## Effective electron mass and band gap of crystals of space group P4/mmm that contain oxygen

Calculated quantities: effective electron mass and band gap. Set: 7 crystals of space group P4/mmm that contain oxygen. Method: r2SCAN. Program: VASP. The geometries are those obtained from an earlier relaxation with PBEsol. The column for mean atomic mass is derived from the composition alone.

```
crystal     electron mass (mₑ)  band gap (eV)  mean atomic mass (u)
HfTiGe2O6                 0.28            1.5                    47
NbInGe2O6                 0.28            1.0                    45
Mg2ZrHfO6                 0.30            1.4                    41
Mg2HfTiO6                 0.33            1.4                    37
BaSr2Hf3O9                0.48            4.3                    66
ScAl2BiO6                 0.64            2.4                    40
Ba3ZrTi2O9                0.70            2.2                    50
```

On the whole, effective electron mass follows band gap. Entries with a larger band gap mostly show a larger effective electron mass. BaSr2Hf3O9 and Ba3ZrTi2O9 deviate from this tendency. BaSr2Hf3O9 has the larger band gap of the two (4.3 eV against 2.2 eV), yet its effective electron mass is smaller than that of Ba3ZrTi2O9 (0.48 mₑ against 0.70 mₑ). Of all entries, BaSr2Hf3O9 has the largest band gap, 4.3 eV, and NbInGe2O6 the smallest, 1.0 eV.